**Results for films with (100) faces: electron affinity, ionisation energy and surface energy**

The table lists the electron affinity, ionisation energy and surface energy of 17 films with (100) faces, which we calculate with PBEsol in Quantum ESPRESSO 7.5.

| crystal | crystal structure | film | electron affinity (eV) | ionisation energy (eV) | surface energy (J/m²) |
|---|---|---|---|---|---|
| ZrO2(100) | Pca2_1 | 7.9 Å | 3.76 | 7.3 | 1.360 |
| BaSrHf2O6(100) | I-42m | 11.6 Å | 2.16 | 5.9 | 1.310 |
| CaLi2SiO4(100) | I-42m | 7.6 Å | 3.23 | 7.0 | 1.110 |
| Mg5ZnO6(100) | C2/m | 19.0 Å | 1.82 | 5.0 | 0.979 |
| Al2InAsP2(100) | Imm2 | 8.0 Å | 4.21 | 5.4 | 0.790 |
| Ga3As2P(100) | I-4m2 | 7.9 Å | 4.10 | 5.0 | 0.740 |
| KLaC2O6(100) | Pmn2_1 | 10.2 Å | 2.26 | 5.8 | 0.723 |
| Sr4CoCuN4(100) | C2/m | 18.6 Å | 1.92 | 2.0 | 0.675 |
| CdPbS2(100) | Pmn2_1 | 5.8 Å | 4.26 | 5.0 | 0.672 |
| Al2GaAs2P(100) | Imm2 | 4.0 Å | 3.74 | 5.6 | 0.671 |
| ZrTiO4(100) | I-4m2 | 3.9 Å | 3.56 | 7.2 | 0.667 |
| Ga2InAs2P(100) | I-4m2 | 8.1 Å | 4.07 | 4.9 | 0.648 |
| AlFeF5(100) | Immm | 7.2 Å | 4.39 | 4.4 | 0.646 |
| ScAlO3(100) | C2/m | 6.2 Å | 2.15 | 6.6 | 0.583 |
| Cd3Hg2Te5(100) | I-4m2 | 9.2 Å | 4.17 | 5.1 | 0.223 |
| ZnCdHgTe3(100) | Imm2 | 4.5 Å | 3.58 | 5.1 | 0.214 |
| KGaF4(100) | I-4m2 | 7.4 Å | 3.57 | 8.6 | 0.031 |

- ZrO2(100) has the highest surface energy in the table (1.360 J/m²), and KGaF4(100) has the lowest surface energy (0.031 J/m²).
- For these crystals, knowing the surface energy tells us little about the electron affinity.
- Grouping the 7 crystals that contain oxygen gives a mean surface energy of 0.962 J/m². Outside this group the mean is 0.531 J/m².
- The surface energy barely separates Sr4CoCuN4(100) (0.675 J/m²) from Al2GaAs2P(100) (0.671 J/m²), while the electron affinity does: 1.92 eV against 3.74 eV.